The table below lists the mean nearest-neighbour distance and elastic constant C13 of 10 crystals that contain boron, all calculated with rVV10 in the unnamed code.

```json
[
  {"crystal": "B3AsN2 (P6_3/mmc)", "mean nearest-neighbour distance (Å)": 1.6771, "C13 (GPa)": 0},
  {"crystal": "BP (P6_3/mmc)", "mean nearest-neighbour distance (Å)": 1.8582, "C13 (GPa)": -1},
  {"crystal": "BN (R3m)", "mean nearest-neighbour distance (Å)": 1.4528, "C13 (GPa)": -1},
  {"crystal": "InBPN (P-6m2)", "mean nearest-neighbour distance (Å)": 1.9884, "C13 (GPa)": 5},
  {"crystal": "AlBP2 (P-4m2)", "mean nearest-neighbour distance (Å)": 2.1360, "C13 (GPa)": 66},
  {"crystal": "BP (R3m)", "mean nearest-neighbour distance (Å)": 1.8583, "C13 (GPa)": -1},
  {"crystal": "BN (P6_3/mmc)", "mean nearest-neighbour distance (Å)": 1.4525, "C13 (GPa)": -3},
  {"crystal": "GaBP2 (P-6m2)", "mean nearest-neighbour distance (Å)": 2.0990, "C13 (GPa)": 2},
  {"crystal": "B6AsN5 (R32)", "mean nearest-neighbour distance (Å)": 1.5177, "C13 (GPa)": -1},
  {"crystal": "B6PN5 (R32)", "mean nearest-neighbour distance (Å)": 1.5043, "C13 (GPa)": -1}
]
```

Of all the crystals here, AlBP2 has the highest elastic constant C13, at 66 GPa, and BN (P6_3/mmc) the lowest elastic constant C13, at −3 GPa. The elastic constant C13 and the mean nearest-neighbour distance move together for most of these crystals, a higher elastic constant C13 generally coming with a larger mean nearest-neighbour distance. The trend is not without exceptions. The elastic constant C13 of B3AsN2 is higher than that of BP (R3m), 0 GPa compared with −1 GPa, but the mean nearest-neighbour distance of B3AsN2 is smaller: 1.6771 Å against 1.8583 Å.